For this entry we calculated the refractive index at 193 nm and reflectance at 589 nm of 8 crystals that contain barium, using r2SCAN (shifted to the HSE06 gap) as implemented in VASP.

```
crystal    structure  refractive index at 193 nm  reflectance at 589 nm (%)
Ba3As2S8       P-3m1                        2.89                      16.32
Ba3AsPS8        P3m1                        2.87                      15.80
Ba3P2S8        P-3m1                        2.79                      15.25
Ba2TaAsO6      Fm-3m                        2.77                      16.75
BaHfN2O8       P-3m1                        2.18                       7.45
BaHfAs2O8      P-3m1                        2.10                       7.00
BaHfSb2O8      P-3m1                        2.02                       7.97
BaHfP2O8       P-3m1                        1.95                       6.12
```

The highest reflectance at 589 nm belongs to Ba2TaAsO6, with 16.75 %, and the lowest reflectance at 589 nm to BaHfP2O8, with 6.12 %. The refractive index at 193 nm and the reflectance at 589 nm mostly rise together here, with a few crystals out of step.

Take Ba3AsPS8 (refractive index at 193 nm 2.87, reflectance at 589 nm 15.80 %) and Ba2TaAsO6 (refractive index at 193 nm 2.77, reflectance at 589 nm 16.75 %). The first has the higher refractive index at 193 nm, but its reflectance at 589 nm is lower, which goes against the trend. Look at BaHfN2O8 7.45 %, BaHfP2O8 6.12 %, BaHfAs2O8 7.00 %, BaHfSb2O8 7.97 %. One element moves down its group each time, yet the reflectance at 589 nm changes direction along the way. For the 4 entries that contain hafnium, the mean reflectance at 589 nm comes to 7.13 %. For all other entries it is 16.03 %.